Here are change in volume per atom and distance to the site's neighbours for 11 phosphorus-doped crystals. The calculations used SevenNet-l3i5 and were carried out in SevenNet 0.13.0.

```
crystal,crystal structure,defect,change in volume (%),mean distance to neighbours (Å)
Cd6Te2Se3S,P3m1,"P-doped, cell of 36 atoms",-1.650,2.537
Si3Ge,P3m1,"P-doped, cell of 36 atoms",-0.155,2.433
ScZnGaO4,R3m,"P-doped, cell of 28 atoms",3.933,2.423
TaNb2CN2,C2,"P-doped, +2.4% biaxial strain in the (100) plane, cell of 24 atoms",1.901,2.410
Al4Bi2O9,Pbam,"P-doped, cell of 30 atoms",3.780,2.391
Zn4TeSe3,P-43m,"P-doped, cell of 32 atoms",-1.938,2.328
Ti2CN,R-3m,"P-doped, cell of 28 atoms",2.706,2.324
CuAsS,Pnma,"P-doped, cell of 24 atoms",0.006,2.279
Ge2N2O,Cmc2_1,"P-doped, cell of 30 atoms",2.197,2.239
Si5GeC6,P3m1,"P-doped, cell of 48 atoms",2.272,2.205
NbSiC2,P3m1,"P-doped, cell of 36 atoms",-0.710,1.843
```

No clear trend links change in volume per atom and distance to the site's neighbours in these data. The mean change in volume per atom is 3.303 % for the 3 crystals that contain oxygen. For the remaining crystals it is 0.304 %.